We start from a table of 6 crystals of space group Pm-3n. For each one it gives the bulk modulus and volume per atom, as calculated with HSE06 in the unnamed plane-wave code.

```
crystal  bulk modulus (GPa)  volume per atom (Å³)
NiMo3                 275.9                 14.12
Mo3Ge                 267.6                 14.81
Ti3Cu                 130.4                 15.41
Ta3Ir                 265.0                 16.91
Ta3Pt                 243.7                 17.20
Ta3Pd                 222.2                 17.21
```

The largest volume per atom in the table is that of Ta3Pd, at 17.21 Å³. At the other end stands NiMo3, with 14.12 Å³. Crystals with a larger volume per atom mostly have a lower bulk modulus. Not every pair follows this. Although Ta3Pt has a larger volume per atom than Ti3Cu (17.20 Å³ against 15.41 Å³), its bulk modulus is higher (243.7 GPa against 130.4 GPa). A mean volume per atom of 17.11 Å³ is found for the 3 crystals that contain tantalum, and one of 14.78 Å³ for the rest.